We calculated the volume per atom and density of 6 crystals of four elements with PBEsol+SOC, using the unnamed code, and collected the results in the table. You can get the mean atomic mass from the formula alone, without any calculation of the crystal.

```
crystal	structure	volume per atom (Å³)	density (g/cm³)	mean atomic mass (u)
Cu2HgGeS4	I-42m	19.406	5.7	66.07
Sc2Al2As3N	I4/mmm	17.150	4.6	47.83
Sc2In2As3N	I4/mmm	19.370	6.0	69.79
Sc2Ga2As3N	I4/mmm	17.442	5.6	58.52
BaSrTi2O6	R3m	12.247	5.6	41.67
KLaSn2O6	P4/mmm	13.362	6.4	51.14
```

There is a clear tendency in the table. Crystals whose mean atomic mass is higher usually have a volume per atom that is larger. Cu2HgGeS4 and Sc2In2As3N break the rule: Sc2In2As3N has a higher mean atomic mass (69.79 u against 66.07 u) and still a smaller volume per atom (19.370 Å³ against 19.406 Å³).

Averaged over the 3 crystals that contain scandium, the volume per atom is 17.987 Å³. The remaining crystals average 15.005 Å³. A series in which one element moves down its group shows the volume per atom increasing at every step: Sc2Al2As3N 17.150 Å³, Sc2Ga2As3N 17.442 Å³, Sc2In2As3N 19.370 Å³.